Computed change in volume per atom and distance to the site's neighbours for a set of point defects in crystals that contain calcium

For 6 point defects in crystals that contain calcium, the change in volume per atom and distance to the site's neighbours were calculated with PBE+D3(BJ) in CP2K 2026.2, and the table gathers the results.

```json
[
  {"crystal": "CaLi2GeSO3", "crystal structure": "Cm", "defect": "Sb-doped, cell of 32 atoms", "change in volume (%)": 3.4, "mean distance to neighbours (Å)": 2.01},
  {"crystal": "CaAlF5", "crystal structure": "C2/c", "defect": "Ge-doped, cell of 28 atoms", "change in volume (%)": 3.2, "mean distance to neighbours (Å)": 2.02},
  {"crystal": "Na2CaOF2", "crystal structure": "P4/mmm", "defect": "La-doped, +1% biaxial strain in the (001) plane, cell of 24 atoms", "change in volume (%)": 2.0, "mean distance to neighbours (Å)": 2.37},
  {"crystal": "Ca2AsCl", "crystal structure": "P3m1", "defect": "Se-doped, cell of 36 atoms", "change in volume (%)": -0.2, "mean distance to neighbours (Å)": 2.86},
  {"crystal": "Ca4Bi2O", "crystal structure": "I4/mmm", "defect": "10% Te", "change in volume (%)": -0.4, "mean distance to neighbours (Å)": 3.35},
  {"crystal": "Ca2P", "crystal structure": "R-3m", "defect": "14.3% O, −1% biaxial strain in the (0001) plane", "change in volume (%)": -2.9, "mean distance to neighbours (Å)": 2.56}
]
```

Crystals with a larger change in volume per atom tend to have a smaller distance to the site's neighbours. One pair that goes against it is Se-doped Ca2AsCl and Ca2P with 14.3% O. Although Se-doped Ca2AsCl has the larger change in volume per atom, -0.2 % compared with -2.9 %, its distance to the site's neighbours of 2.86 Å is larger than the 2.56 Å of Ca2P with 14.3% O. The largest distance to the site's neighbours in the table belongs to Ca4Bi2O with 10% Te, at 3.35 Å, and the smallest distance to the site's neighbours to Sb-doped CaLi2GeSO3, at 2.01 Å.